For 11 crystals that contain zinc, the densities were calculated with PBEsol+U in VASP. The values are collected in the following table. The mean atomic mass in the table is not a calculated result but follows directly from the chemical formula.

| crystal | structure | mean atomic mass (u) | density (g/cm³) |
|---|---|---|---|
| ZnAl2Ga2CdO8 | Imm2 | 35.7 | 5.7 |
| ZnCd2Br4F2 | Immm | 72.0 | 4.5 |
| ZnAu2SiSe2S2 | C2 | 88.7 | 6.9 |
| ZnGa4CdO8 | F-43m | 41.8 | 6.4 |
| Zn2SiGeP4 | I-4 | 44.4 | 3.9 |
| ZnCoF4 | Cmmm | 33.4 | 4.9 |
| Sr2ZnTeO6 | Fm-3m | 46.4 | 6.3 |
| CsZnF3 | cubic perovskite | 51.1 | 5.9 |
| ZnSnAs2 | I-42d | 83.5 | 5.6 |
| ZnCd2Br4F2 | P4/mmm | 72.0 | 4.5 |
| ZnCdW2O8 | P2 | 56.1 | 8.0 |

Of all entries, ZnCdW2O8 shows the highest density and Zn2SiGeP4 the lowest, with values of 8.0 g/cm³ and 3.9 g/cm³. Within this set, the mean atomic mass does not follow the density in any clear way. Although the density of ZnAl2Ga2CdO8 (5.7 g/cm³) is close to that of ZnSnAs2 (5.6 g/cm³), their mean atomic mass differs clearly: 35.7 u against 83.5 u.